**Crystals of space group P-3m1: elastic constant C44, mean nearest-neighbour distance and elastic constant C12**

This table lists elastic constant C44, mean nearest-neighbour distance and elastic constant C12 for 9 crystals of space group P-3m1. All values were calculated with SevenNet-l3i5 in SevenNet 0.13.0.

| crystal | C44 (GPa) | mean nearest-neighbour distance (Å) | C12 (GPa) |
|---|---|---|---|
| Rb2ZnPtCl6 | 1 | 2.7048 | 12 |
| KTlBr2 | 8 | 3.3792 | 12 |
| Sc2GaInS6 | 27 | 2.5447 | 91 |
| La2O3 | 51 | 2.4426 | 116 |
| Cu2HgSiO4 | 6 | 1.9259 | 122 |
| CoRu2Si6 | 71 | 2.3592 | 134 |
| Zr5TiN6 | 149 | 2.2707 | 162 |
| FePt5 | 50 | 2.6597 | 188 |
| TiNb5N6 | 114 | 2.1995 | 195 |

A higher elastic constant C12 tends to go with a higher elastic constant C44. Cu2HgSiO4 and Sc2GaInS6 are one exception to this. The elastic constant C12 of Cu2HgSiO4 is higher (122 GPa against 91 GPa). Its elastic constant C44 is lower (6 GPa against 27 GPa). FePt5 and CoRu2Si6 likewise break the pattern. The elastic constant C12 is higher for FePt5 (188 GPa) than for CoRu2Si6 (134 GPa). The elastic constant C44 of FePt5 (50 GPa) is still lower than that of CoRu2Si6 (71 GPa).